This page collects 15 crystals that contain cadmium together with their minimum direct gap and maximum zone-centre phonon frequency without LO shift, which we calculated with WC using SIESTA 5.4.2.

| crystal | structure | minimum direct gap (eV) | max. phonon at Γ, no LO shift (cm⁻¹) |
|---|---|---|---|
| Cd2SiO4 | I4/mmm | 1.90 | 817.87 |
| Zn3CdO4 | Amm2 | 0.40 | 593.44 |
| HfCdN2 | I4_1/amd | 1.67 | 519.48 |
| SrCdF4 | P4/mmm | 4.22 | 382.39 |
| MgCdS2 | R3m | 1.92 | 332.77 |
| Zn3Cd2Se2S3 | R3m | 0.82 | 332.57 |
| Mg5Cd3Se8 | P222 | 1.79 | 328.07 |
| CdZnS2 | R3m | 1.41 | 327.63 |
| CaCdPF | P4/nmm | 1.33 | 327.17 |
| CdS | wurtzite | 1.28 | 309.67 |
| ZnCdSe2 | P3m1 | 0.78 | 215.58 |
| ZnCdTeSe | P3m1 | 0.74 | 214.53 |
| K4CdBi2 | R-3m | 0.54 | 198.05 |
| CaCd2As2 | P-3m1 | 0.32 | 192.57 |
| Cd2HgTe3 | I-4m2 | 0.34 | 160.98 |

Cd2SiO4 shows the highest maximum zone-centre phonon frequency without LO shift in this set, 817.87 cm⁻¹, and Cd2HgTe3 the lowest, 160.98 cm⁻¹. There is a general tendency for the minimum direct gap to be larger in crystals whose maximum zone-centre phonon frequency without LO shift is higher, with some exceptions. One exception to this is Zn3CdO4, which has a higher maximum zone-centre phonon frequency without LO shift than CdZnS2 (593.44 cm⁻¹ against 327.63 cm⁻¹), yet its minimum direct gap of 0.40 eV is smaller than the 1.41 eV of CdZnS2.